**Fermi velocity, formation energy and density of states near the Fermi level across crystals that contain scandium**

This page lists the Fermi velocity, formation energy and density of states near the Fermi level of 14 crystals that contain scandium. I calculated all values with PBEsol in GPAW 26.7.0.

| crystal | mean Fermi velocity (×10⁵ m/s) | formation energy (eV/atom) | DOS within 0.2 eV of the Fermi level (states/eV per atom) |
|---|---|---|---|
| ScS (rock salt) | 7.6 | -2.03 | 0.51 |
| ScAs (NiAs type) | 5.0 | -1.33 | 0.19 |
| Sc2ZnPt (Heusler) | 4.5 | -0.82 | 0.56 |
| ScH2 (fluorite) | 5.7 | -0.77 | 0.23 |
| ScTe (zinc blende) | 3.4 | -0.74 | 0.87 |
| Sc2ZnSn (P4/mmm) | 3.1 | -0.51 | 0.57 |
| Sc2InCo (P4/mmm) | 4.3 | -0.45 | 0.50 |
| Sc2ZnAl (Heusler) | 3.4 | -0.43 | 0.61 |
| Sc2AlCo (P4/mmm) | 3.8 | -0.43 | 0.51 |
| ScZn2Ru (Heusler) | 3.4 | -0.24 | 1.05 |
| Sc2CuSn (F-43m) | 1.5 | -0.06 | 1.88 |
| ScTa (P4/mmm) | 3.5 | 0.22 | 1.18 |
| ScZrTaV (Pmm2) | 3.1 | 0.26 | 1.06 |
| LiSc (P4/mmm) | 2.8 | 0.26 | 1.16 |

I see a general tendency for a higher formation energy to go with a higher density of states near the Fermi level. One case against the trend: for Sc2AlCo the formation energy is -0.43 eV/atom and the density of states near the Fermi level is 0.51 states/eV per atom, for ScTe the formation energy is -0.74 eV/atom and the density of states near the Fermi level is 0.87 states/eV per atom. The higher formation energy here comes with the lower density of states near the Fermi level.